# Computed lattice parameter c, volume per atom and band gap for crystals of space group R-3c

Below are LDA values of lattice parameter c, volume per atom and band gap for 10 crystals of space group R-3c, all calculated with CP2K 2026.2.

| crystal | c (Å) | volume per atom (Å³) | band gap (eV) |
|---|---|---|---|
| MgCO3 | 14.72 | 9.1 | 5.06 |
| GaBO3 | 14.06 | 8.5 | 4.30 |
| LaAlO3 | 12.96 | 10.6 | 3.77 |
| ZnCO3 | 14.64 | 9.0 | 3.67 |
| CrBO3 | 13.99 | 8.3 | 1.36 |
| Mg3N2 | 14.28 | 11.9 | 1.30 |
| CdGeO3 | 12.80 | 10.1 | 1.23 |
| ZrHgS3 | 17.39 | 21.5 | 0.51 |
| Mn2S3 | 15.46 | 14.0 | 0.00 |
| Fe2S3 | 13.68 | 12.9 | 0.00 |

CrBO3 sits at the bottom of the volume per atom range with 8.3 Å³, and ZrHgS3 at the top with 21.5 Å³. In most cases, the larger the band gap, the smaller the volume per atom. MgCO3 runs against this trend: its band gap is larger than that of CrBO3 (5.06 eV against 1.36 eV), yet its volume per atom is larger (9.1 Å³ against 8.3 Å³). A mean volume per atom of 16.1 Å³ holds for the 3 crystals that contain sulfur, compared with 9.6 Å³ for the remaining ones.